Calculated density and mean nearest-neighbour distance of crystals of space group P6/mmm

We calculated the density and mean nearest-neighbour distance of 11 crystals of space group P6/mmm with AM05 in VASP 6.6.1, and the table summarizes the results.

```
crystal	density (g/cm³)	mean nearest-neighbour distance (Å)
AlP2	3.331	2.5165
VB2	5.245	1.9075
FeGe	7.778	2.4377
YCu5	7.850	2.5361
MoGe	7.918	2.6458
YNi5	8.143	2.4563
In2Ni3Ag	8.674	2.5838
ThLaAg4	9.806	2.9411
In2Ni3Au	10.224	2.5758
LaAu2	12.761	2.9087
LaPt5	16.989	2.7466
```

The mean nearest-neighbour distance is largest for ThLaAg4 (2.9411 Å) and smallest for VB2 (1.9075 Å). Crystals with a higher density mostly have a larger mean nearest-neighbour distance as well, though this is a tendency and not a strict rule. The trend does not hold for FeGe and AlP2. The density is 7.778 g/cm³ for FeGe and 3.331 g/cm³ for AlP2, while the mean nearest-neighbour distance is 2.4377 Å and 2.5165 Å respectively, so the mean nearest-neighbour distance of FeGe is smaller. YNi5 is a further exception. Its density is higher than that of YCu5 (8.143 g/cm³ against 7.850 g/cm³), yet its mean nearest-neighbour distance is smaller than that of YCu5 (2.4563 Å against 2.5361 Å).